Table of mean nearest-neighbour distance and Debye temperature for crystals that contain tellurium

Here are 6 crystals that contain tellurium. For each I give the mean nearest-neighbour distance and Debye temperature as I calculated them at the vdW-DF-C09 level with SIESTA.

```
crystal,structure,mean nearest-neighbour distance (Å),elastic Debye temperature (K)
Cs2HgTe,Heusler,3.747,120.79
Li2SiTe3,Imm2,2.589,169.74
GaInTe5,I-4,2.769,171.48
In2Te5,I4/m,2.887,153.70
BaCd2TeC,P3m1,2.599,221.89
Zn2TeSe,P3m1,2.495,231.95
```

There is a loose tendency for crystals with a larger mean nearest-neighbour distance to have a lower Debye temperature. An exception I noticed is GaInTe5: its mean nearest-neighbour distance of 2.769 Å is above the 2.589 Å of Li2SiTe3, but its Debye temperature, 171.48 K, is higher than the 169.74 K I get for Li2SiTe3. The spread in mean nearest-neighbour distance is set by Cs2HgTe, at 3.747 Å, and Zn2TeSe, at 2.495 Å.